For 11 tellurium-doped crystals, the density of states near the Fermi level and change in volume per atom were calculated with PBE using VASP 6.6.1 and are given below.

\begin{tabular}{lrrrr}
\hline
crystal & crystal structure & defect & DOS within 0.4 eV of the Fermi level (states/eV per atom) & change in volume (\%) \\
\hline
GaIn2SbAs2 & P3m1 & Te-doped, cell of 24 atoms & 0.1 & 3.2 \\
NiAsSe & P2\_13 & Te-doped, cell of 24 atoms & 0.5 & 1.7 \\
Ga2InSb2P & P3m1 & Te-doped, cell of 24 atoms & 0.1 & 1.6 \\
Na2Re2AsP & P4mm & Te-doped, +3\% biaxial strain in the (001) plane, cell of 24 atoms & 0.5 & 1.7 \\
Ga2InSb2As & P3m1 & Te-doped, cell of 24 atoms & 0.1 & 1.1 \\
Al3AsN2 & Imm2 & Te-doped, cell of 30 atoms & 0.1 & 1.5 \\
Ca3Hg3As2P & P3 & Te-doped, cell of 27 atoms & 0.3 & 3.9 \\
YSe & rock salt & Te-doped, cell of 32 atoms & 0.5 & 1.5 \\
In2SbAs & P4mm & Te-doped, cell of 32 atoms & 0.5 & 2.5 \\
PdS2 & Pa-3 & Te-doped, cell of 24 atoms & 0.6 & 2.9 \\
MoP & WC type & Te-doped, −0.8\% biaxial strain in the (0001) plane, cell of 36 atoms & 0.4 & 1.1 \\
\hline
\end{tabular}

No consistent trend connects the change in volume per atom with the density of states near the Fermi level here.